### Calculated Fermi velocity, maximum atomic spin moment and mean nearest-neighbour distance for crystals of three elements

Using Quantum ESPRESSO 7.5 and PBE, I worked out the Fermi velocity, maximum atomic spin moment and mean nearest-neighbour distance of 16 crystals of three elements. The results are gathered in the table. The mean atomic mass is not a result of the calculations. I read it off the formula.

```
crystal     structure  mean Fermi velocity (×10⁵ m/s)  mean atomic mass (u)  max. spin moment of an atom (μB)  mean nearest-neighbour distance (Å)
VFeN2           P-4m2                           2.233                  33.7                               0.4                                1.868
CoSnN2           P3m1                           3.518                  51.4                               1.5                                2.005
ZrCuN2           R-3m                           2.757                  45.7                               0.3                                2.225
CoMoSi   half-Heusler                           1.820                  61.0                               0.3                                2.401
Al2CoNi           R3m                           2.179                  42.9                               1.5                                2.480
FeCoNi2          Cmmm                           3.246                  58.0                               2.8                                2.484
FeCoPt           I4mm                           3.105                 103.3                               2.9                                2.524
Fe2NiPt          Pmmm                           4.145                  91.4                               2.8                                2.527
GaNi2Ru       Heusler                           1.668                  72.0                               0.7                                2.537
Co2NiIr          Pmm2                           2.676                  92.2                               1.9                                2.542
Co2PtGe       Heusler                           2.537                  96.4                               1.4                                2.567
MnTlNi2       Heusler                           4.561                  94.2                               3.7                                2.656
Co2PdPt        P4/mmm                           3.067                 104.8                               2.0                                2.658
FeNiPt2          Pmmm                           3.061                 126.2                               3.1                                2.663
MnCrSe2        P4/mmm                           5.515                  66.2                               4.2                                2.677
MnAlGa2       Heusler                           6.451                  55.3                               3.6                                2.776
```

The 3 crystals that contain manganese have a mean maximum atomic spin moment of 3.8 μB, the others one of 1.7 μB. I see a general tendency for the Fermi velocity to be higher when the maximum atomic spin moment is larger. It is a tendency, not a law. Al2CoNi and ZrCuN2 break the pattern. With 1.5 μB, Al2CoNi has the larger maximum atomic spin moment (against 0.3 μB for ZrCuN2), while its Fermi velocity of 2.179 ×10⁵ m/s is lower than the 2.757 ×10⁵ m/s of ZrCuN2. A second exception involves FeNiPt2 and CoSnN2: FeNiPt2 has the larger maximum atomic spin moment (3.1 μB against 1.5 μB), yet its Fermi velocity of 3.061 ×10⁵ m/s is lower than the 3.518 ×10⁵ m/s of CoSnN2.